GPAW 26.7.0 was used to calculate mean nearest-neighbour distance, surface energy and density of states near the Fermi level at the PBEsol level for 13 films that contain germanium, and the table reports the values obtained.

```
crystal         crystal structure    film  mean nearest-neighbour distance (Å)  surface energy (J/m²)  DOS within 0.2 eV of the Fermi level (states/eV per atom)
ZrGeSb(101)                P4/nmm  10.4 Å                                2.785                  1.361                                                       0.36
ScAgGe(10-10)               P-62m  19.7 Å                                2.669                  1.487                                                       0.34
ZrGe(001)               rock salt  10.8 Å                                2.666                  1.056                                                       0.23
VWSi2Ge2(110)              P4/mmm   4.6 Å                                2.522                  1.925                                                       0.77
YCu2Ge2(100)               I4/mmm   4.0 Å                                2.508                  1.464                                                       0.31
Hf2Si3Ge(100)                  C2   4.4 Å                                2.508                  1.685                                                       0.56
Pd5PtGe3(010)                Amm2  11.5 Å                                2.475                  1.541                                                       0.30
PtIrSiGe(010)              Pmn2_1  11.0 Å                                2.443                  2.155                                                       0.53
NiPdGe2(010)               Pmn2_1  11.2 Å                                2.408                  1.683                                                       0.44
YCo2Ge2(100)               I4/mmm   3.9 Å                                2.393                  1.829                                                       0.94
NiPtSiGe(010)              P2_1/m   3.5 Å                                2.273                  1.393                                                       0.50
SnGeSiC(11-20)                R3m  11.2 Å                                2.062                  1.150                                                       0.17
Si2GeC(010)                    Cm   8.6 Å                                2.011                  0.771                                                       0.15
```

The highest surface energy in the table belongs to PtIrSiGe(010) (2.155 J/m²), the lowest to Si2GeC(010) (0.771 J/m²). In general, where the surface energy is higher, the density of states near the Fermi level is higher too. Compare Pd5PtGe3(010) (surface energy 1.541 J/m², density of states near the Fermi level 0.30 states/eV per atom) with ZrGeSb(101) (surface energy 1.361 J/m², density of states near the Fermi level 0.36 states/eV per atom). Here the crystal with the higher surface energy has the lower density of states near the Fermi level.